# Results for magnesium vacancies in crystals that contain oxygen: maximum gap near the Fermi level, outward shift of the neighbours, maximum shift of a host atom and maximum atomic spin moment

The following table gives the maximum gap near the Fermi level, outward shift of the neighbours, maximum shift of a host atom and maximum atomic spin moment of 14 magnesium vacancies in crystals that contain oxygen, as calculated in VASP with r2SCAN.

```
crystal	crystal structure	defect	max. gap near the Fermi level (eV)	mean outward shift of neighbours (Å)	max. shift of a host atom (Å)	max. spin moment of an atom (μB)
RbMgBO3	P6_3/mmc	Mg vacancy, cell of 35 atoms	5.010	0.51	0.6	0.127
Mg5ZnO6	P31m	Mg vacancy (site 2 of 2), cell of 35 atoms	3.222	0.24	0.3	0.338
Na2MgC2O6	R-3	Mg vacancy, cell of 43 atoms	5.255	0.22	0.2	0.134
MgZnO2	R3m	Mg vacancy, cell of 27 atoms	2.297	0.22	0.2	0.394
Mg2Hf3O8	P6_3mc	Mg vacancy (4-fold site), cell of 25 atoms	3.787	0.22	0.2	0.554
Mg2ZnCdO4	Pm	Mg vacancy (site 2 of 2), cell of 31 atoms	1.655	0.19	0.5	0.417
MgAlInO4	Imma	Mg vacancy, cell of 27 atoms	2.274	0.16	0.2	0.441
MgZn2O3	P-3m1	Mg vacancy, cell of 23 atoms	2.318	0.15	0.2	0.173
Mg4ZnO5	R-3m	Mg vacancy (site 1 of 2), cell of 39 atoms	3.913	0.13	0.2	0.283
Mg6ZnCdO8	P2/m	Mg vacancy (site 4 of 4), cell of 31 atoms	3.216	0.11	0.1	0.224
MgO2	Pa-3	Mg vacancy, cell of 23 atoms	3.944	0.11	0.1	0.184
MgMnO3	R-3	Mg vacancy, cell of 39 atoms	2.112	0.09	0.2	2.802
Mg2SiO4	spinel	Mg vacancy, cell of 27 atoms	5.311	0.09	0.1	0.270
MgSiO3	R3c	Mg vacancy, cell of 39 atoms	5.970	0.09	0.2	0.270
```

The maximum shift of a host atom and the outward shift of the neighbours mostly move in the same direction. A crystal with a larger maximum shift of a host atom usually also has a larger outward shift of the neighbours. One exception: the Mg vacancy in MgMnO3 has a larger maximum shift of a host atom than the Mg vacancy in Mg6ZnCdO8 (0.2 Å against 0.1 Å), while the outward shift of the neighbours of the Mg vacancy in MgMnO3 is smaller (0.09 Å against 0.11 Å).